### Crystals of two elements, with calculated maximum zone-centre phonon frequency without LO shift, minimum optical phonon frequency and minimum direct gap

This table gives the maximum zone-centre phonon frequency without LO shift, minimum optical phonon frequency and minimum direct gap of 10 crystals of two elements. The values come from optB88-vdW calculations run in CP2K 2026.2. Unlike the other columns, the mean atomic mass is fixed by the formula.

```
crystal,structure,"max. phonon at Γ, no LO shift (cm⁻¹)",mean atomic mass (u),min. optical phonon at Γ (cm⁻¹),minimum direct gap (eV)
SiO2,CdI2 type,828,20,526.64,6.0
CrSi2,P6_222,452,36,208.34,0.6
GeO2,rutile,786,35,173.36,1.1
CuH,wurtzite,1088,32,98.57,1.7
Si5Ge3,Cmm2,474,45,95.00,0.6
Si11Ge,Pmm2,502,32,94.56,0.9
CaCl2,Pnnm,250,37,64.79,5.4
SnS2,P6_3mc,334,61,31.64,1.1
InSe,P6_3/mmc,215,97,17.53,0.2
HfO2,P4_2/nmc,648,70,-84.29,4.9
```

In most cases, the crystal with the higher mean atomic mass has the lower minimum optical phonon frequency. Some pairs break this pattern. CrSi2 and Si11Ge go against this tendency. CrSi2 has the higher mean atomic mass of the two (36 u against 32 u). Yet its minimum optical phonon frequency is higher (208.34 cm⁻¹ against 94.56 cm⁻¹). The largest value of the minimum optical phonon frequency is 526.64 cm⁻¹, for SiO2. The smallest is −84.29 cm⁻¹, for HfO2. A structure with an imaginary phonon frequency is not stable in that form. In the table, such frequencies appear with a negative sign.